# Table of minimum direct gap and formation energy for crystals of space group Fm-3m that contain fluorine

For each of 12 crystals of space group Fm-3m that contain fluorine, the minimum direct gap and formation energy were calculated with PBEsol in VASP and entered in the table below.

```json
[
  {"crystal": "KNa2IrF6", "minimum direct gap (eV)": 1.53, "formation energy (eV/atom)": -2.05},
  {"crystal": "K2NiF6", "minimum direct gap (eV)": 1.65, "formation energy (eV/atom)": -2.23},
  {"crystal": "Rb2NiF6", "minimum direct gap (eV)": 1.72, "formation energy (eV/atom)": -2.23},
  {"crystal": "Cs2NiF6", "minimum direct gap (eV)": 1.78, "formation energy (eV/atom)": -2.25},
  {"crystal": "Na6Te2ClO8F", "minimum direct gap (eV)": 2.83, "formation energy (eV/atom)": -1.60},
  {"crystal": "SbF3", "minimum direct gap (eV)": 3.50, "formation energy (eV/atom)": -1.97},
  {"crystal": "KNa2BiF6", "minimum direct gap (eV)": 3.81, "formation energy (eV/atom)": -2.39},
  {"crystal": "KLi2InF6", "minimum direct gap (eV)": 4.64, "formation energy (eV/atom)": -2.37},
  {"crystal": "KNa2ScF6", "minimum direct gap (eV)": 5.18, "formation energy (eV/atom)": -3.09},
  {"crystal": "K3GaF6", "minimum direct gap (eV)": 5.87, "formation energy (eV/atom)": -2.80},
  {"crystal": "Cs2NaGaF6", "minimum direct gap (eV)": 6.11, "formation energy (eV/atom)": -2.84},
  {"crystal": "K3ScF6", "minimum direct gap (eV)": 6.29, "formation energy (eV/atom)": -3.28}
]
```

Sorting the table by formation energy shows the minimum direct gap decreasing for the most part. A departure from this is found for Na6Te2ClO8F and K2NiF6. Although the formation energy of Na6Te2ClO8F is higher (-1.60 eV/atom versus -2.23 eV/atom), its minimum direct gap is larger (2.83 eV versus 1.65 eV).